Density, Poisson's ratio and bulk modulus of crystals that contain tin

The table lists the density, Poisson's ratio and bulk modulus of 10 crystals that contain tin, calculated with SevenNet-l3i5 in SevenNet. The mean atomic mass is not a calculated result. It follows from the formula.

| crystal | structure | mean atomic mass (u) | density (g/cm³) | Poisson's ratio | bulk modulus (GPa) |
|---|---|---|---|---|---|
| Sr3Nb2SnO9 | P4/mmm | 47.42 | 5.7 | 0.30 | 155.7 |
| Si4GeSnO12 | C2 | 27.54 | 3.2 | 0.17 | 33.2 |
| Mg2Ti3SnO10 | Cm | 29.43 | 4.0 | 0.32 | 150.3 |
| Nb6InSn | Pm-3 | 98.87 | 8.6 | 0.38 | 161.3 |
| Sr2SnPbO6 | P4/mmm | 59.71 | 6.7 | 0.31 | 119.3 |
| NiPt2Sn | P4/mmm | 141.89 | 15.0 | 0.37 | 180.9 |
| HfSi2SnO8 | P-1 | 40.11 | 6.6 | 0.26 | 207.7 |
| Si3Sn5 | P3m1 | 84.73 | 4.8 | 0.36 | 51.7 |
| Ni3Sn | Cu3Au type | 73.70 | 9.5 | 0.34 | 162.5 |
| GeSnPb2 | P3m1 | 151.44 | 7.2 | 0.44 | 42.3 |

The tendency is clear but not strict: a higher Poisson's ratio usually means a higher mean atomic mass. Mg2Ti3SnO10 goes against this: its Poisson's ratio is higher than that of Sr3Nb2SnO9 (0.32 against 0.30), yet its mean atomic mass is lower (29.43 u against 47.42 u). The 5 crystals that contain oxygen have a mean Poisson's ratio of 0.27, the others one of 0.38. The highest Poisson's ratio in the table belongs to GeSnPb2 (0.44), the lowest to Si4GeSnO12 (0.17).